**Comparing band gap, volume per atom, density and formation energy among crystals that contain fluorine**

Using the unnamed code with r2SCAN+rVV10+SOC, the band gap, volume per atom, density and formation energy were calculated for 10 crystals that contain fluorine, and the results are gathered in the table.

| crystal | structure | band gap (eV) | volume per atom (Å³) | density (g/cm³) | formation energy (eV/atom) |
|---|---|---|---|---|---|
| CaTiF6 | Fm-3m | 5.4 | 17.3 | 2.4 | -3.926 |
| CaSiF6 | Fm-3m | 8.2 | 15.1 | 2.5 | -3.788 |
| CaZrF6 | Fm-3m | 7.7 | 19.3 | 2.6 | -4.116 |
| CaSnF6 | Fm-3m | 6.6 | 18.5 | 3.1 | -3.332 |
| CaHfF6 | Fm-3m | 8.1 | 19.1 | 3.6 | -4.137 |
| RbAsF6 | R-3 | 6.7 | 14.3 | 4.0 | -2.697 |
| CsAsF6 | R-3 | 6.8 | 16.1 | 4.2 | -2.709 |
| CaCdPF | P4/nmm | 1.6 | 18.1 | 4.6 | -1.961 |
| TlAsF6 | R-3 | 5.1 | 14.4 | 5.7 | -2.338 |
| CdPbPF | P4/nmm | 0.8 | 19.8 | 7.7 | -0.880 |

The band gap spans from 0.8 eV for CdPbPF up to 8.2 eV for CaSiF6. There is a general trend for the formation energy to be lower where the band gap is larger.

Still, there are departures from the trend, such as CsAsF6 and CaTiF6. Here CsAsF6 has the larger band gap, at 6.8 eV against 5.4 eV, while its formation energy is higher, at -2.709 eV/atom against -3.926 eV/atom. The series CaTiF6 5.4 eV, CaZrF6 7.7 eV, CaHfF6 8.1 eV shows the band gap growing steadily as one element moves down its group.